We consider 12 crystals that contain barium. Their volume per atom and band gap were calculated with ABINIT at the LDA level and are listed below. Of the quantities listed, only the mean atomic mass is obtained from the formula rather than from the calculations.

| crystal | structure | volume per atom (Å³) | band gap (eV) | mean atomic mass (u) |
|---|---|---|---|---|
| Ba2SrHg3 | P-3m1 | 31.4 | 0.00 | 160.7 |
| Ba3AsN | Pm-3m | 30.1 | 0.00 | 100.2 |
| BaSr2Hg3 | P-3m1 | 30.0 | 0.00 | 152.4 |
| BaZn2P2 | I4/mmm | 19.8 | 0.00 | 66.0 |
| BaAlSiH | P3m1 | 19.8 | 0.57 | 48.4 |
| Ba2WMoO8 | I-4 | 15.8 | 4.13 | 56.9 |
| BaSrCu4O4 | I-4m2 | 14.7 | 1.48 | 54.3 |
| BaZrO3 | cubic perovskite | 14.3 | 3.17 | 55.3 |
| BaSnO3 | cubic perovskite | 13.7 | 1.02 | 60.8 |
| BaSrHf2O6 | P4/mmm | 13.6 | 3.65 | 67.8 |
| Ba2ZrTiO6 | P4mm | 13.3 | 1.88 | 51.0 |
| BaTi2PbO6 | I4mm | 12.1 | 1.88 | 53.6 |

The largest volume per atom is found for Ba2SrHg3 and the smallest for BaTi2PbO6. In general, a larger band gap goes together with a smaller volume per atom. An exception is Ba2WMoO8. Its band gap of 4.13 eV exceeds the 1.88 eV of Ba2ZrTiO6, but its volume per atom, 15.8 Å³, is larger than that of Ba2ZrTiO6, 13.3 Å³. The tendency is also not followed by BaSrHf2O6 and BaTi2PbO6. In this pair it is BaSrHf2O6 that has the larger band gap, at 3.65 eV compared with 1.88 eV for BaTi2PbO6. Its volume per atom, however, is larger, amounting to 13.6 Å³ as against 12.1 Å³. The 7 crystals that contain oxygen have a mean volume per atom of 13.9 Å³, while the others have one of 26.2 Å³.